This table covers 10 crystals that contain tin. Listed are bulk modulus, volume per atom, shear modulus and Poisson's ratio, calculated at the PBE+D3(BJ) level with the unnamed code.

```
crystal     structure  bulk modulus (GPa)  volume per atom (Å³)  shear modulus (GPa)  Poisson's ratio
GeSnS4         I4_1/a                29.4                  23.8                   15           0.2773
Ge3SnS8         I-42m                30.6                  22.9                   16           0.2719
HfSnSeS3         C2/m                35.9                  23.1                   21           0.2531
MgSn3O4            Cm                36.0                  16.0                   18           0.2897
Hf3SnSe2S6       C2/m                36.7                  22.8                   23           0.2441
Ge2SnSe3S3       P31m                38.0                  22.0                   22           0.2545
PtSnSe2S2        P3m1                42.2                  21.8                   25           0.2512
ZnSnO2             Pm                47.0                  16.5                   17           0.3395
PtSn2           P-3m1                69.1                  22.6                   22           0.3586
ZnCdSn2O6          R3               138.8                  12.4                   43           0.3608
```

The table shows a tendency for bulk modulus to be lower where volume per atom is larger. Compare PtSn2 and MgSn3O4: PtSn2 has the larger volume per atom (22.6 Å³, 16.0 Å³), yet its bulk modulus of 69.1 GPa is higher than that of MgSn3O4, 36.0 GPa. Of all entries, GeSnS4 shows the largest volume per atom and ZnCdSn2O6 the smallest: 23.8 Å³ against 12.4 Å³. The 3 crystals that contain oxygen have a mean volume per atom of 15.0 Å³. The others average 22.7 Å³.